### Films that contain tellurium: minimum direct gap and surface energy

The table lists the minimum direct gap and surface energy of 13 films that contain tellurium, calculated with PBEsol in Quantum ESPRESSO.

| crystal | crystal structure | film | minimum direct gap (eV) | surface energy (J/m²) |
|---|---|---|---|---|
| Mg2Zn2Te3S(010) | Cm | 4.3 Å | 2.75 | 0.272 |
| Hg2TeSe(11-20) | R3m | 6.7 Å | 0.65 | 0.189 |
| RbHfAgTe3(010) | P2_1/m | 4.2 Å | 1.48 | 0.276 |
| Cd4HgTe5(100) | Imm2 | 9.2 Å | 1.21 | 0.249 |
| HgPbTeS(11-20) | R3m | 4.8 Å | 1.81 | 0.233 |
| Zn5Te3Se2(11-20) | R3m | 4.2 Å | 2.38 | 0.270 |
| Bi2TeO2(101) | I4/mmm | 11.3 Å | 0.67 | 0.535 |
| Cd2TeSe(11-20) | R3m | 8.9 Å | 1.31 | 0.265 |
| Zn2Cd2TeSe3(010) | Cm | 6.3 Å | 1.79 | 0.282 |
| HgZnTe2(11-20) | R3m | 6.7 Å | 1.06 | 0.240 |
| PbTe(001) | rock salt | 19.3 Å | 0.92 | 0.232 |
| RuTe2(001) | Pa-3 | 9.6 Å | 0.43 | 1.056 |
| MgZn2Cd2Te5(010) | Imm2 | 4.5 Å | 2.07 | 0.264 |

No clear link between the minimum direct gap and the surface energy can be seen here. At 1.056 J/m², the surface energy of RuTe2(001) is the highest in the table. That of Hg2TeSe(11-20), 0.189 J/m², is the lowest.